**Effective electron mass, formation energy and minimum direct gap of crystals of four elements**

For 14 crystals of four elements, the effective electron mass, formation energy and minimum direct gap were calculated with PBEsol, using VASP 6.6.1. The results are given in the following table.

| crystal | structure | electron mass (mₑ) | formation energy (eV/atom) | minimum direct gap (eV) |
|---|---|---|---|---|
| MgGaSe2I | P2/m | 0.14 | -0.5898 | 0.631 |
| AlCuW2O8 | P2 | 2.20 | -2.1489 | 0.800 |
| MgZn8CdSe10 | P3m1 | 0.10 | -0.6940 | 0.934 |
| K2SnPbO4 | P-6m2 | 0.62 | -1.2300 | 1.208 |
| Zn2Cd2SeS3 | Cm | 0.12 | -0.6569 | 1.214 |
| Mg2Zn3CdO6 | Pmmm | 0.20 | -1.7666 | 1.246 |
| La2Lu2N3F3 | Pm | 0.73 | -2.5364 | 1.965 |
| RbK3Na4Se4 | P-43m | 0.27 | -1.0003 | 1.980 |
| Sc2Ga3InN6 | P31m | 0.22 | -0.8308 | 2.018 |
| Na2TaNbO6 | P4/m | 0.41 | -2.6608 | 2.262 |
| Ca2HfPbO6 | I4/m | 0.41 | -2.5908 | 2.284 |
| Sr3HfSn2O9 | P4/mmm | 0.27 | -2.7016 | 2.317 |
| LaYSc2O6 | Fm-3m | 0.56 | -3.3067 | 2.459 |
| Li2WSnO6 | P4/m | 0.40 | -1.9865 | 2.499 |

In general, the formation energy is lower where the effective electron mass is larger. K2SnPbO4 and Sr3HfSn2O9 do not follow the tendency. The effective electron mass is 0.62 mₑ for K2SnPbO4 and 0.27 mₑ for Sr3HfSn2O9, so larger for K2SnPbO4, while the formation energy of K2SnPbO4 (-1.2300 eV/atom) is higher than that of Sr3HfSn2O9 (-2.7016 eV/atom). Of all entries, AlCuW2O8 has the largest effective electron mass (2.20 mₑ) and MgZn8CdSe10 the smallest (0.10 mₑ).